Computed band gap and maximum zone-centre phonon frequency without LO shift for selected crystals that contain hafnium

Using CP2K with optB88-vdW, the band gap and maximum zone-centre phonon frequency without LO shift were calculated for each of 8 crystals that contain hafnium, and the table records the results.

```json
[
  {"crystal": "HfTe2", "structure": "CdI2 type", "band gap (eV)": 0.0, "max. phonon at Γ, no LO shift (cm⁻¹)": 164.9},
  {"crystal": "HfSiC2", "structure": "R3m", "band gap (eV)": 1.3, "max. phonon at Γ, no LO shift (cm⁻¹)": 766.0},
  {"crystal": "HfC", "structure": "rock salt", "band gap (eV)": 0.0, "max. phonon at Γ, no LO shift (cm⁻¹)": 408.1},
  {"crystal": "ZrHfSe3S", "structure": "P3m1", "band gap (eV)": 0.5, "max. phonon at Γ, no LO shift (cm⁻¹)": 310.4},
  {"crystal": "HfO2", "structure": "P4_2/nmc", "band gap (eV)": 4.8, "max. phonon at Γ, no LO shift (cm⁻¹)": 647.6},
  {"crystal": "HfSiGe", "structure": "Fdd2", "band gap (eV)": 0.0, "max. phonon at Γ, no LO shift (cm⁻¹)": 317.2},
  {"crystal": "HfZnCu2S4", "structure": "I-42m", "band gap (eV)": 1.2, "max. phonon at Γ, no LO shift (cm⁻¹)": 363.4},
  {"crystal": "Hf2Rh", "structure": "I4/mcm", "band gap (eV)": 0.0, "max. phonon at Γ, no LO shift (cm⁻¹)": 217.8}
]
```

When the crystals were compared by band gap and by maximum zone-centre phonon frequency without LO shift, a larger band gap was mostly matched by a higher maximum zone-centre phonon frequency without LO shift. This did not hold for ZrHfSe3S and HfC. Although the band gap was larger for ZrHfSe3S (0.5 eV) than for HfC (0.0 eV), the maximum zone-centre phonon frequency without LO shift of ZrHfSe3S (310.4 cm⁻¹) was lower than that of HfC (408.1 cm⁻¹).